### Computed elastic constant C11, mean nearest-neighbour distance and formation energy of crystals that contain selenium

This file holds elastic constant C11, mean nearest-neighbour distance and formation energy for 8 crystals that contain selenium. The values come from PET-OMat-S+D3(BJ) calculations run in UPET 0.3.1. The mean atomic mass is not a calculated result. It follows from the formula.

```
crystal           C11 (GPa)  mean nearest-neighbour distance (Å)  mean atomic mass (u)  formation energy (eV/atom)
Zr3HfSe8 (P-3m1)     114.42                                2.676                    90                      -1.345
Ga4SeC2S (I-4)       163.98                                2.104                    52                      -0.156
GaInSeS (P-6m2)       78.79                                2.513                    74                      -0.550
Zr4Se3S5 (P3m1)      120.65                                2.600                    64                      -1.546
ZrHf3Se8 (P-3m1)     120.20                                2.670                   105                      -1.342
In4Te2SeS (P3m1)      56.46                                2.723                   103                      -0.385
Al4SeC2S (I-4)       174.20                                2.074                    30                      -0.531
ZnAlInSe4 (I-4)       58.69                                2.450                    75                      -0.684
```

Sorting by mean atomic mass roughly reverses the order by elastic constant C11. Crystals with a higher mean atomic mass mostly have a lower elastic constant C11. ZrHf3Se8 is an exception. Its mean atomic mass is higher than that of ZnAlInSe4 (105 u against 75 u). Yet its elastic constant C11 is higher: 120.20 GPa against 58.69 GPa. Among these crystals, the elastic constant C11 of Al4SeC2S is highest, at 174.20 GPa. The elastic constant C11 of In4Te2SeS is lowest, at 56.46 GPa. A similar mean atomic mass does not mean a similar elastic constant C11. ZrHf3Se8 and In4Te2SeS have 105 u and 103 u, but 120.20 GPa and 56.46 GPa. Mean elastic constant C11: 64.65 GPa for the 3 crystals that contain indium, 138.69 GPa for the others.